**Change in volume per atom and maximum gap near the Fermi level of point defects in crystals that contain barium**

Listed below are the change in volume per atom and maximum gap near the Fermi level of 9 point defects in crystals that contain barium. All values were obtained from calculations with PBE in Quantum ESPRESSO.

```
crystal     crystal structure                      defect  change in volume (%)  max. gap near the Fermi level (eV)
BaZr2PbO6                Pmm2                     16.7% F                 1.765                                 2.0
Ba2PbO4                I4/mmm                        5% F                 1.616                                 1.1
BaTiO3                    R3m  Hf-doped, cell of 35 atoms                 1.370                                 2.6
Ba2LaNbO6                C2/m                     8.33% F                 1.286                                 3.3
BaZrO3       cubic perovskite  Sb-doped, cell of 35 atoms                 0.715                                 2.3
BaClF                  P4/nmm   S-doped, cell of 24 atoms                 0.612                                 3.9
Ba2YTaO6                Fm-3m   W-doped, cell of 40 atoms                −0.452                                 2.9
Ba3SrNb2O9              P-3m1   W-doped, cell of 30 atoms                −1.154                                 2.6
BaLiF3       cubic perovskite  La-doped, cell of 40 atoms                −1.251                                 6.5
```

BaZr2PbO6 with 16.7% F is found to have the largest change in volume per atom in the table (1.765 %), while La-doped BaLiF3 has the smallest (−1.251 %). As a rule, the crystals with the larger maximum gap near the Fermi level are those with the smaller change in volume per atom. Ba2LaNbO6 with 8.33% F and W-doped Ba3SrNb2O9 run against this tendency. Although Ba2LaNbO6 with 8.33% F has the larger maximum gap near the Fermi level (3.3 eV, compared with 2.6 eV for W-doped Ba3SrNb2O9), its change in volume per atom of 1.286 % is larger than the −1.154 % of W-doped Ba3SrNb2O9.